**Density and Young's modulus of crystals that contain cadmium**

We calculated the density and Young's modulus of 10 crystals that contain cadmium at the PET-OMAD-S level with UPET. The values are listed in the table below.

```
crystal,structure,density (g/cm³),Young's modulus (GPa)
CdNi3C,Pm-3m,9.047,201
ZnCdBi4S8,I-4,5.883,52
CaCd3F8,Pm-3m,5.585,84
CdCu2SnTe4,Aem2,6.067,37
Cd3PbSe4,Pm-3m,7.492,73
TiCdBi2,R3m,8.647,20
CdSiAs2,I-42d,5.077,81
ZnCd2Se3,I-4m2,5.588,50
ZnCd2Te2Se,P3m1,5.742,44
CdO,NiAs type,8.079,72
```

The data do not reveal any clear connection between the Young's modulus and the density.